# Computed outward shift of the neighbours and defect formation energy of point defects in crystals that contain palladium

The table lists outward shift of the neighbours and defect formation energy for 10 point defects in crystals that contain palladium, calculated at the PET-OMat-S level with UPET.

| crystal | crystal structure | defect | mean outward shift of neighbours (Å) | defect formation energy (eV) |
|---|---|---|---|---|
| ScPdSb | Imm2 | Pd vacancy, +0.75% biaxial strain in the (110) plane, cell of 23 atoms | -0.09 | 1.6 |
| BaPd2 | cubic Laves | Ba vacancy, cell of 23 atoms | -0.06 | -0.4 |
| Fe12PdPt3 | I4/mmm | Fe vacancy (next to 8 Fe and 4 Pt), cell of 31 atoms | -0.04 | 1.4 |
| Pd3Sn | Cu3Au type | Pd vacancy, cell of 31 atoms | -0.03 | 0.6 |
| Pd2Pt2SiGe | Pmmm | Pt vacancy, cell of 23 atoms | -0.03 | 1.4 |
| Pd2Si | I4/mmm | Si-on-Pd antisite, +1.5% biaxial strain in the (001) plane, cell of 24 atoms | 0.00 | 0.9 |
| PdPtSi | P-62m | Si vacancy (next to 6 Pd and 3 Pt), cell of 26 atoms | 0.00 | 2.5 |
| PdSi | Pnma | Si vacancy, cell of 31 atoms | 0.02 | 0.7 |
| GdPdRuSi2 | I-4m2 | Pd-on-Si antisite, cell of 25 atoms | 0.09 | 1.2 |
| PdSb | NiAs type | Sb-on-Pd antisite, cell of 32 atoms | 0.14 | 1.0 |

Among these crystals, the highest defect formation energy belongs to the Si vacancy in PdPtSi and the lowest defect formation energy to the Ba vacancy in BaPd2. The table gives no sign of a systematic relation between defect formation energy and outward shift of the neighbours. The mean defect formation energy is 1.8 eV for the 3 crystals that contain platinum and 0.8 eV for all others. Defect energies are given for neutral defects, with atoms exchanged with the pure elements.